### The substitution energy and change in volume per atom of point defects in crystals that contain sulfur

Here we compare 10 point defects in crystals that contain sulfur by their substitution energy and change in volume per atom. The values are not measured but calculated, with SevenNet-l3i5+D3(BJ) in SevenNet 0.13.0.

| crystal | crystal structure | defect | substitution energy (eV) | change in volume (%) |
|---|---|---|---|---|
| WMoSe2S2 | P3m1 | Cr-doped, cell of 24 atoms | 0.7 | −0.468 |
| CdHgS2 | P-4m2 | Au-doped, cell of 32 atoms | 2.0 | −0.331 |
| W2Mo2Se7S | Pm | As-doped, cell of 24 atoms | 0.9 | −0.194 |
| HfSnSeS3 | P3m1 | Cl-doped, cell of 24 atoms | −0.4 | 0.083 |
| W3MoS8 | P-6m2 | Sc-doped, cell of 48 atoms | −0.4 | 1.161 |
| Bi4Te3S3 | R3m | Cl-doped, cell of 30 atoms | −0.4 | 1.198 |
| Mo2Se3S | P3m1 | Sb-doped, cell of 36 atoms | 1.7 | 1.382 |
| GaAgSeS | P-4 | Hg-doped, cell of 32 atoms | 1.9 | 1.670 |
| Pd3P2S8 | P-3m1 | Sn-doped, cell of 26 atoms | 0.8 | 2.831 |
| WS2 | P6_3/mmc | Gd-doped, cell of 24 atoms | −0.1 | 3.610 |

The substitution energy and the change in volume per atom of these crystals do not appear to be related in any clear way.